# Calculated density, volume per atom and minimum direct gap for crystals that contain fluorine

Using GPAW with PBEsol, we computed the density, volume per atom and minimum direct gap of 8 crystals that contain fluorine. The table summarizes the results.

| crystal | structure | density (g/cm³) | volume per atom (Å³) | minimum direct gap (eV) |
|---|---|---|---|---|
| SrCa2F6 | I4/mmm | 3.7 | 14.18 | 7.129 |
| SrCaF4 | P4/mmm | 3.9 | 14.62 | 6.908 |
| NaYF4 | R-3m | 3.8 | 13.67 | 6.813 |
| SrMgF4 | P4/mmm | 4.0 | 12.96 | 5.887 |
| Ca4Cl5F3 | P-43m | 2.7 | 20.55 | 5.098 |
| Rb2KBiF6 | Fm-3m | 4.2 | 21.23 | 4.700 |
| InF3 | ReO3 type | 4.0 | 17.69 | 4.373 |
| K2PtF6 | P-3m1 | 4.8 | 14.74 | 2.613 |

Crystals with a larger minimum direct gap tend to have a lower density. SrCaF4 runs against this trend: its minimum direct gap is larger than that of Ca4Cl5F3 (6.908 eV against 5.098 eV), yet its density, at 3.9 g/cm³, is higher than the 2.7 g/cm³ of Ca4Cl5F3.